Calculated formation energy, density and mean nearest-neighbour distance for crystals that contain titanium

The values in the table are computed ones: the formation energy, density and mean nearest-neighbour distance of 16 crystals that contain titanium, from r2SCAN runs in the unnamed plane-wave code.

| crystal | structure | formation energy (eV/atom) | density (g/cm³) | mean nearest-neighbour distance (Å) |
|---|---|---|---|---|
| TiTaW | Imma | −0.005 | 13.5 | 2.7502 |
| Zr4Ti4CdAg3 | I4mm | −0.057 | 7.1 | 2.8569 |
| TiVZn6 | P4/mmm | −0.145 | 7.3 | 2.6813 |
| Zr3TiRe8 | P3m1 | −0.371 | 14.7 | 2.7299 |
| HfTi2MoSi4 | Pmmm | −0.376 | 6.6 | 2.5842 |
| TiAu | P4/nmm | −0.481 | 12.1 | 2.7190 |
| TiW2CN2 | Amm2 | −0.624 | 12.4 | 2.1569 |
| TiTa2AlC2 | P6_3/mmc | −0.807 | 9.9 | 2.2727 |
| Ti2NbVN4 | Cmmm | −1.532 | 6.4 | 2.1040 |
| HfTiN2 | Pmmn | −1.816 | 9.9 | 2.1615 |
| K2TiWO6 | Amm2 | −2.596 | 5.4 | 1.9818 |
| SrTi2GeO6 | P4/mmm | −2.778 | 5.0 | 2.0941 |
| Ti2NbVO8 | Immm | −3.063 | 4.8 | 1.9641 |
| TiO2 | C2/m | −3.330 | 3.7 | 1.8506 |
| Zr2TiO6 | Immm | −3.444 | 5.8 | 2.1232 |
| Zr2TiO6 | P-3m1 | −3.456 | 5.8 | 2.1138 |

Among these crystals, TiO2 has the smallest mean nearest-neighbour distance, 1.8506 Å, while Zr4Ti4CdAg3 has the largest mean nearest-neighbour distance, 2.8569 Å. Most crystals with a higher formation energy also show a larger mean nearest-neighbour distance, but this holds as a tendency rather than a rule. The tendency does not hold for K2TiWO6 and Zr2TiO6 (Immm). The formation energy of K2TiWO6 is higher, −2.596 eV/atom compared with −3.444 eV/atom, but its mean nearest-neighbour distance, 1.9818 Å, is smaller than that of Zr2TiO6 (Immm), 2.1232 Å.